Ionisation energy, electron affinity and minimum direct gap of films with (11-20) faces that contain nitrogen

The table lists ionisation energy, electron affinity and minimum direct gap for 10 films with (11-20) faces that contain nitrogen, all calculated with RPBE in GPAW 26.7.0. These calculations use geometries relaxed earlier with PBE.

| crystal | crystal structure | film | ionisation energy (eV) | electron affinity (eV) | minimum direct gap (eV) |
|---|---|---|---|---|---|
| GaInN2(11-20) | – | 7 Å, Ga at the surface | 5.545 | 4.70 | 0.85 |
| InN(11-20) | – | 7 Å, In at the surface | 5.219 | 4.62 | 0.69 |
| Ga2AsN(11-20) | P3m1 | 7.3 Å | 4.901 | 4.29 | 0.64 |
| GaInAsN(11-20) | P3m1 | 7.4 Å | 4.597 | 4.28 | 0.54 |
| InAlN2(11-20) | – | 7 Å, Al at the surface | 5.344 | 4.24 | 1.10 |
| Ga2PN(11-20) | P3m1 | 7.1 Å | 5.295 | 4.16 | 1.13 |
| Al2PN(11-20) | R3m | 6.9 Å | 5.219 | 3.79 | 1.44 |
| GaAlN2(11-20) | P3m1 | 7.9 Å | 5.540 | 3.43 | 2.11 |
| AlGaB2N4(11-20) | P3m1 | 4.3 Å | 4.819 | 3.25 | 1.57 |
| ScInN2(11-20) | – | 7 Å, Sc at the surface | 3.653 | 2.31 | 1.40 |

Most crystals with a larger minimum direct gap have a smaller electron affinity, but the trend is not strict. GaInN2(11-20) goes against this: its minimum direct gap is larger than that of GaInAsN(11-20) (0.85 eV against 0.54 eV), yet its electron affinity of 4.70 eV is larger than the 4.28 eV of GaInAsN(11-20). GaAlN2(11-20) has the largest minimum direct gap, at 2.11 eV. GaInAsN(11-20) has the smallest, at 0.54 eV.